The table contains 7 crystals of three elements together with their minimum direct gaps, which were calculated with mBJ in VASP 6.6.1. For the geometry, structures that had previously been relaxed with PBEsol were used. The mean atomic mass in the table was not a result of the calculations but followed directly from the formula of each crystal.

| crystal | structure | mean atomic mass (u) | minimum direct gap (eV) |
|---|---|---|---|
| OsSnTe | Pmn2_1 | 145.51 | 1.0 |
| OsSnS | Pmn2_1 | 113.67 | 1.1 |
| InAgO2 | P6_3/mmc | 63.67 | 2.4 |
| SrTiO3 | Amm2 | 36.70 | 3.4 |
| ZrTi3O8 | Cm | 30.23 | 3.6 |
| MgZn2O3 | C2/m | 33.84 | 3.7 |
| CaSO4 | P6_222 | 22.69 | 8.8 |

Of all the crystals in the table, CaSO4 had the largest minimum direct gap (8.8 eV), and OsSnTe had the smallest minimum direct gap (1.0 eV). Crystals with a higher mean atomic mass tended to have a smaller minimum direct gap. The trend was broken by MgZn2O3 and ZrTi3O8: although the mean atomic mass of MgZn2O3 (33.84 u) was higher than that of ZrTi3O8 (30.23 u), its minimum direct gap (3.7 eV) was larger than that of ZrTi3O8 (3.6 eV).